# Computed values of surface energy and work function for films that contain ruthenium

Listed here are 6 films that contain ruthenium together with their surface energy and work function, each value having been calculated at the PBEsol level in ABINIT.

| crystal | crystal structure | film | surface energy (J/m²) | work function (eV) |
|---|---|---|---|---|
| Ir3RuO8(100) | Cmmm | 9.5 Å | 1.630 | 5.880 |
| IrRu2(0001) | CdI2 type | 19.7 Å | 3.208 | 5.293 |
| TiRu2(001) | I4_1/amd | 5.9 Å | 2.614 | 4.808 |
| TiAlRu2(110) | Heusler | 4.3 Å | 2.594 | 4.698 |
| CoRuSi2(100) | P2_1 | 4.6 Å | 2.761 | 4.679 |
| Al4RuOs(100) | C2/m | 12.5 Å | 1.958 | 3.098 |

The surface energy is highest for IrRu2(0001), with 3.208 J/m², and lowest for Ir3RuO8(100), with 1.630 J/m². Knowing the work function of a crystal in the table gives little indication of its surface energy.